### Computed values of defect formation energy and outward shift of the neighbours for point defects in crystals that contain silicon

Using PBEsol in VASP, the defect formation energy and outward shift of the neighbours were calculated for 7 point defects in crystals that contain silicon, and these values make up the table below.

```
crystal    crystal structure                                       defect  defect formation energy (eV)  mean outward shift of neighbours (Å)
TaSiC2                   R3m           C-on-Si antisite, cell of 28 atoms                         4.243                                -0.270
Si5Ge6C                 P3m1   Ge vacancy (site 2 of 6), cell of 35 atoms                         1.875                                -0.442
Zn4SiSnO8                I-4                 Zn vacancy, cell of 27 atoms                         6.218                                 0.096
Co3NiSi8                Cmmm  Si vacancy (next to 4 Co), cell of 23 atoms                         2.729                                -0.010
WSi2                  I4/mmm           W-on-Si antisite, cell of 27 atoms                         5.469                                 0.017
Hf3Si3N8                  R3          Si-on-Hf antisite, cell of 28 atoms                         2.348                                -0.219
Si2GeO6                   C2    O vacancy (site 2 of 3), cell of 35 atoms                         5.440                                -0.268
```

The two ends of the range of defect formation energy are the Zn vacancy in Zn4SiSnO8, with the highest defect formation energy of 6.218 eV, and the Ge vacancy in Si5Ge6C, with the lowest defect formation energy of 1.875 eV. There is a tendency in the table for a larger outward shift of the neighbours to go together with a higher defect formation energy, even if not every crystal fits it. One exception can be seen when comparing the Si vacancy in Co3NiSi8 with the O vacancy in Si2GeO6. Although the Si vacancy in Co3NiSi8 has the larger outward shift of the neighbours (-0.010 Å against -0.268 Å), its defect formation energy of 2.729 eV is lower than that of the O vacancy in Si2GeO6, which is 5.440 eV. The defects are taken to be neutral, and their energies are given for atoms exchanged with the pure elements.